## Substitution energy and distance to the site's neighbours of point defects in crystals that contain indium

Calculated values of substitution energy and distance to the site's neighbours for 10 point defects in crystals that contain indium are collected in the table. The calculations used PET-OMAD-S+D3(BJ) in UPET.

| crystal | crystal structure | defect | substitution energy (eV) | mean distance to neighbours (Å) |
|---|---|---|---|---|
| GaIn2AsP2 | P3m1 | Zn-doped, cell of 24 atoms | 0.7 | 2.407 |
| InAgS2 | I-42d | Pb-doped, cell of 32 atoms | 1.3 | 2.693 |
| InAs | zinc blende | Pb-doped, cell of 32 atoms | 1.1 | 2.710 |
| In5As4P | R3m | Sn-doped, cell of 30 atoms | 0.3 | 2.609 |
| In2SbP | P-4m2 | Si-doped, cell of 32 atoms | 0.8 | 2.536 |
| Y3Sc2InN6 | P3m1 | Sr-doped, cell of 36 atoms | 3.0 | 2.482 |
| In2AsP | P-4m2 | C-doped, cell of 24 atoms | 3.1 | 2.209 |
| Ga3InCu4O8 | P2/m | Al-doped, cell of 32 atoms | -2.7 | 1.944 |
| Cs2InAgCl6 | Fm-3m | Hg-doped, cell of 40 atoms | 0.5 | 2.617 |
| AlInAs2 | P3m1 | Si-doped, cell of 36 atoms | 1.1 | 2.404 |

In this table the substitution energy and the distance to the site's neighbours show no clear relation. At the top of the range, C-doped In2AsP reaches a substitution energy of 3.1 eV. At the bottom stands Al-doped Ga3InCu4O8 with -2.7 eV. For these energies, the defects are neutral and the pure elements serve as the source and sink of atoms.